**Formation energy and mean nearest-neighbour distance of crystals that contain nitrogen, a worked exercise**

Consider the following 13 crystals that contain nitrogen. Their formation energy and mean nearest-neighbour distance were calculated using SIESTA 5.4.2 at the PBEsol+D3(BJ) level, and the results are given in the table. The mean atomic mass is not a result of the calculations. It follows directly from the chemical formula.

```
crystal,structure,formation energy (eV/atom),mean nearest-neighbour distance (Å),mean atomic mass (u)
Na2La2NCl5,I4/mmm,-1.85,2.717,51.51
Al5As4N,R3m,-0.38,2.281,44.86
AlGa6As5N2,Cm,-0.30,2.189,60.57
AlGa3P2N2,Cmm2,-0.47,2.066,40.76
Ca2ZnN2,I4/mmm,-1.12,2.041,34.71
Ga2InN3,Imm2,-0.58,1.976,49.38
Ga2InN3,Cm,-0.59,1.976,49.38
Al2InN3,Cm,-1.15,1.926,35.13
Si3Sn3N8,Pm,-0.59,1.825,39.46
BaSi6N8,Imm2,-1.50,1.787,27.86
SrSi6N8,Imm2,-1.47,1.781,24.55
Si5SnN8,Pm,-1.12,1.756,26.51
H13C16NO2,P-1,-0.15,1.204,7.85
```

No crystal in the table exceeds the mean nearest-neighbour distance of Na2La2NCl5, which is 2.717 Å, and none falls below that of H13C16NO2, which is 1.204 Å. As a general tendency, where the mean nearest-neighbour distance is larger, the mean atomic mass is higher too. This does not hold for every pair. Although the mean nearest-neighbour distance of AlGa3P2N2 (2.066 Å) is larger than that of Ga2InN3 (Imm2) (1.976 Å), the mean atomic mass of AlGa3P2N2 is lower: 40.76 u against 49.38 u.